**Effective electron mass and energy above the bulk in a set of single layers**

Here we look at 10 single layers. Their effective electron mass and energy above the bulk were calculated with r2SCAN+rVV10, using the unnamed plane-wave code, and are given in the table.

```
crystal     electron mass (mₑ)  energy above the bulk (J/m²)
V2MoO8                     1.0                         0.487
WTe2                       0.3                         0.367
WS2                        0.3                         0.353
MgMn2O8                    5.2                         0.343
Ag2WSe4                    2.1                         0.315
BiSbTe3                    0.1                         0.309
PtSn2Se3S3                 1.0                         0.287
SnS2                       0.4                         0.255
CrClO                      1.2                         0.241
In2Se3                     0.2                         0.177
```

- Knowing the effective electron mass of a crystal in this table does not tell us much about its energy above the bulk.
- On average, the energy above the bulk is 0.260 J/m² for the 3 crystals that contain selenium and 0.336 J/m² for the rest.
- Looking at the energy above the bulk, the two ends are V2MoO8 (0.487 J/m²) and In2Se3 (0.177 J/m²).